# Computed band gap and refractive index for crystals that contain bromine

We computed the band gap and refractive index of 6 crystals that contain bromine at the PBE+D3(BJ) level in Quantum ESPRESSO, and the table gathers the values. The geometries used throughout were relaxed beforehand with PBE, a different method from the one used for the properties. The mean atomic mass listed alongside is simply derived from each formula.

| crystal | mean atomic mass (u) | band gap (eV) | long-wavelength refractive index |
|---|---|---|---|
| Rb2TeBr6 (Fm-3m) | 86 | 2.1 | 1.93 |
| CsRbTeBr6 (F-43m) | 92 | 2.1 | 1.92 |
| NaBr (rock salt) | 51 | 4.1 | 1.69 |
| CsBr (CsCl type) | 106 | 4.2 | 1.71 |
| Na2BrCl (P4/mmm) | 40 | 4.5 | 1.63 |
| NaLiBrCl (R3m) | 36 | 4.5 | 1.70 |

As a rule, though not a strict one, the band gap decreases as the refractive index increases. CsBr and NaBr run against this pattern. CsBr has the higher refractive index (1.71 vs. 1.69), and still its band gap, 4.2 eV, is larger than the 4.1 eV found for NaBr. The mean refractive index is 1.67 among the 3 entries that contain sodium and 1.85 among those that do not.